### A table of formation energy, density and volume per atom for crystals of space group P3m1

Using PET-OMAD-S in UPET, we calculated the formation energy, density and volume per atom of 12 crystals of space group P3m1, and the results are listed below. For mean atomic mass, the formula is all that is needed, so this column is not a calculated property.

\begin{tabular}{lrrrr}
\hline
crystal & formation energy (eV/atom) & density (g/cm³) & volume per atom (Å³) & mean atomic mass (u) \\
\hline
NbAl2Si5C4 & 0.23 & 4.129 & 11.24 & 28 \\
Ga4In2Sb5N & 0.11 & 5.692 & 27.50 & 94 \\
Si2GeSn & 0.10 & 4.300 & 23.90 & 62 \\
VWSi2C4 & 0.09 & 6.322 & 11.13 & 42 \\
Ag9Sn5 & 0.09 & 9.237 & 20.09 & 112 \\
In3PN2 & 0.07 & 6.055 & 18.44 & 67 \\
GeSiC2 & 0.07 & 4.661 & 11.11 & 31 \\
Ge7Sn & 0.03 & 5.373 & 24.22 & 78 \\
AuBiSe2 & 0.01 & 7.877 & 29.72 & 141 \\
Ga2In3BN6 & -0.10 & 6.392 & 12.53 & 48 \\
TaV2MoCN3 & -0.88 & 9.493 & 9.46 & 54 \\
ZrHfN2 & -1.92 & 10.714 & 11.54 & 74 \\
\hline
\end{tabular}

Crystals with a higher density tend to have a lower formation energy, though there are exceptions. Exceptions exist. Take Ag9Sn5: its density, 9.237 g/cm³, is higher than that of Ge7Sn, 5.373 g/cm³. Yet its formation energy, 0.09 eV/atom, is higher than that of Ge7Sn, 0.03 eV/atom. Likewise, the density of Ga4In2Sb5N (5.692 g/cm³) is higher than that of GeSiC2 (4.661 g/cm³), yet the formation energy of Ga4In2Sb5N is higher, at 0.11 eV/atom against 0.07 eV/atom. A mean formation energy of −0.54 eV/atom applies to the 5 crystals that contain nitrogen, against 0.09 eV/atom for all other entries. For formation energy, the extremes are NbAl2Si5C4 (0.23 eV/atom), with the highest value, and ZrHfN2 (−1.92 eV/atom), with the lowest value.